We now look at 6 sheets that contain selenium. Their layer spacing, effective hole mass and electron affinity, as given below, come from PBE+D3(BJ) calculations carried out in GPAW.

```
crystal       form  layer spacing (Å)  hole mass (mₑ)  electron affinity (eV)
Sn3Se4S2  2 layers             5.9830           0.417                   5.232
Sn2Se3S   2 layers             5.9824           0.370                   5.267
ZrSeS     5 layers             5.8920           0.219                   5.276
HfSeS     5 layers             5.9292           0.211                   5.127
MoSe2     5 layers             6.3729           0.873                   4.118
GeSn2Se6  2 layers             6.0101           0.313                   5.441
```

- The largest layer spacing in the table belongs to MoSe2 (6.3729 Å). The smallest layer spacing belongs to ZrSeS (5.8920 Å).
- There is a general tendency for the effective hole mass to be larger in crystals whose layer spacing is larger.
- Not every pair follows this. Although HfSeS has a larger layer spacing than ZrSeS (5.9292 Å against 5.8920 Å), its effective hole mass is smaller (0.211 mₑ against 0.219 mₑ).